Below are calculated values of the substitution energy and gap between filled and empty levels for 13 point defects in crystals that contain chlorine. The method is PBE, and the program is Quantum ESPRESSO.

```
crystal	crystal structure	defect	substitution energy (eV)	gap between filled and empty levels (eV)
Na3Ag2Cl5	R-3m	Br-doped, cell of 30 atoms	0.4	2.6
Li4Br3Cl	Pm-3m	Te-doped, cell of 32 atoms	3.2	0.4
CsMgCl3	P6_3/mmc	Rb-doped, cell of 30 atoms	0.2	5.1
Ag2BrCl	Imma	Pb-doped, cell of 32 atoms	-0.1	0.0
LuBi2ClO4	P4/mmm	S-doped, cell of 32 atoms	2.7	0.0
Li5CuCl6	P3m1	Mg-doped, cell of 36 atoms	2.8	0.0
LiCl	wurtzite	Br-doped, cell of 36 atoms	0.5	5.7
Tl2PdCl4	P4/mmm	Pb-doped, cell of 28 atoms	0.2	0.0
Na4AgCl5	Immm	I-doped, cell of 30 atoms	0.9	2.6
KAuCl4	P2_1/c	Pt-doped, cell of 24 atoms	0.3	0.0
AlCl3	–	Cd-doped, sheet, cell of 32 atoms	3.9	0.0
CuAg3Cl4	P-43m	Zn-doped, cell of 32 atoms	-0.2	0.0
CsK3Cl4	C2/m	Rb-doped, cell of 32 atoms	0.0	4.9
```

No clear link between the substitution energy and the gap between filled and empty levels can be seen here. All defects here carry no charge. The energies refer to exchange of atoms with the pure elements.